Listed here are 12 crystals of three elements with their mean nearest-neighbour distance and reflectance at 589 nm. I obtained every value from rev-vdW-DF2 calculations run in VASP.

```
crystal    structure  mean nearest-neighbour distance (Å)  reflectance at 589 nm (%)
ZnGeSe          P3m1                                 2.69                      71.73
Ta3NbAl12      Im-3m                                 2.82                      50.95
GePb5O8          P-1                                 2.07                      26.95
NbAlF8          Amm2                                 1.78                       5.55
PdGeTe3         C2/m                                 2.64                      48.33
NbGaF8          Cmmm                                 1.86                       7.22
PdGeS3          C2/m                                 2.27                      36.92
CdGeSe          P3m1                                 2.80                      69.09
BiFeO3          P4mm                                 1.99                      30.19
SiSbTe3          R-3                                 2.62                      53.71
LaFeO3          P4mm                                 2.04                      23.87
Ti3NbAl12      Im-3m                                 2.79                      48.91
```

I see a general tendency for reflectance at 589 nm and mean nearest-neighbour distance to increase together. The tendency does not hold for ZnGeSe and Ta3NbAl12. Although ZnGeSe has the higher reflectance at 589 nm, 71.73 % compared with 50.95 %, its mean nearest-neighbour distance of 2.69 Å is smaller than the 2.82 Å of Ta3NbAl12. I see the same kind of exception when comparing SiSbTe3 with Ti3NbAl12. The reflectance at 589 nm of SiSbTe3 is higher, 53.71 % against 48.91 %, yet the mean nearest-neighbour distance of SiSbTe3 is smaller, 2.62 Å against 2.79 Å for Ti3NbAl12. The reflectance at 589 nm ranges from 5.55 % for NbAlF8 to 71.73 % for ZnGeSe.